# Table of maximum zone-centre phonon frequency without LO shift, mean nearest-neighbour distance and minimum optical phonon frequency for crystals that contain tin

The data set covers 8 crystals that contain tin. For each crystal it gives maximum zone-centre phonon frequency without LO shift, mean nearest-neighbour distance and minimum optical phonon frequency, calculated with LDA using CP2K.

\begin{tabular}{lrrrr}
\hline
crystal & structure & max. phonon at Γ, no LO shift (cm⁻¹) & mean nearest-neighbour distance (Å) & min. optical phonon at Γ (cm⁻¹) \\
\hline
SnO2 & P4\_2/mnm & 748 & 2.04 & 95.08 \\
Si2Ge2SnC & P3m1 & 738 & 2.20 & 70.12 \\
SnPbSe2 & R-3m & 145 & 2.96 & 27.57 \\
Si3Sn & Fmm2 & 487 & 2.39 & 98.41 \\
ZnSnP2 & I-42d & 361 & 2.38 & 83.02 \\
LaSn3 & Cu3Au type & 150 & 3.33 & 51.20 \\
PbSnS2 & R-3m & 230 & 2.86 & 29.71 \\
SiGeSn2 & P2\_1/m & 375 & 2.47 & 47.52 \\
\hline
\end{tabular}

The maximum zone-centre phonon frequencies without LO shift mostly run against the mean nearest-neighbour distances. A crystal with a larger mean nearest-neighbour distance usually has a lower maximum zone-centre phonon frequency without LO shift. Compare Si3Sn with ZnSnP2. The mean nearest-neighbour distance of Si3Sn, 2.39 Å, is larger than the 2.38 Å of ZnSnP2. The maximum zone-centre phonon frequency without LO shift of Si3Sn, 487 cm⁻¹, is higher than the 361 cm⁻¹ of ZnSnP2. This goes against the tendency. The maximum zone-centre phonon frequency without LO shift ranges from 145 cm⁻¹ for SnPbSe2 to 748 cm⁻¹ for SnO2. For the 3 crystals that contain silicon, the maximum zone-centre phonon frequency without LO shift averages 533 cm⁻¹. For all others it averages 327 cm⁻¹.